Using VASP 6.6.1 at the PBE level, the mean nearest-neighbour distance and net spin moment per atom were computed for 9 crystals that contain iron, and the table below reports them.

```
crystal,mean nearest-neighbour distance (Å),net moment per atom (μB)
FeNi2Pt (P4mm),2.5389,1.083
Fe2CoNi (Pmm2),2.4909,1.852
CrGaFeCu (P4mm),2.5331,0.000
Fe7Co (P2/m),2.4554,2.297
MnFe2Ni7Ru2 (Pmmm),2.5146,0.955
CaHfFe2O6 (R32),1.9896,0.599
MnFeCuO4 (Imma),1.9444,0.847
Fe2CoNi2Pt5 (P4mm),2.6612,1.077
Fe2Ni3 (C2/m),2.4962,1.415
```

Among all entries, Fe2CoNi2Pt5 shows the largest mean nearest-neighbour distance and MnFeCuO4 the smallest mean nearest-neighbour distance, with values of 2.6612 Å and 1.9444 Å respectively. In this table, net spin moment per atom and mean nearest-neighbour distance show no clear relation to each other.